The table below lists substitution energy and density of states near the Fermi level for 6 point defects in crystals that contain lithium, all calculated at the PBE level with Quantum ESPRESSO 7.5.

| crystal | crystal structure | defect | substitution energy (eV) | DOS within 0.4 eV of the Fermi level (states/eV per atom) |
|---|---|---|---|---|
| LiB2C4 | Cmmm | N-doped, cell of 28 atoms | -2.4 | 0.101 |
| LiC6 | P6/mmm | B-doped, cell of 28 atoms | -0.8 | 0.146 |
| LiTiO2 | I4_1/amd | Zr-doped, cell of 32 atoms | 0.1 | 0.313 |
| LiCuOs2O6 | R32 | Ni-doped, cell of 40 atoms | 0.1 | 0.649 |
| LiPt2 | cubic Laves | Cd-doped, cell of 24 atoms | 0.5 | 0.390 |
| Li3FeN2 | Ibam | Ag-doped, cell of 24 atoms | 3.4 | 0.394 |

In general, the density of states near the Fermi level is higher where the substitution energy is higher, with some exceptions. For Cd-doped LiPt2 and Ni-doped LiCuOs2O6, things go the other way: Cd-doped LiPt2 leads in substitution energy with 0.5 eV against 0.1 eV, but its density of states near the Fermi level is lower, at 0.390 states/eV per atom compared with 0.649 states/eV per atom.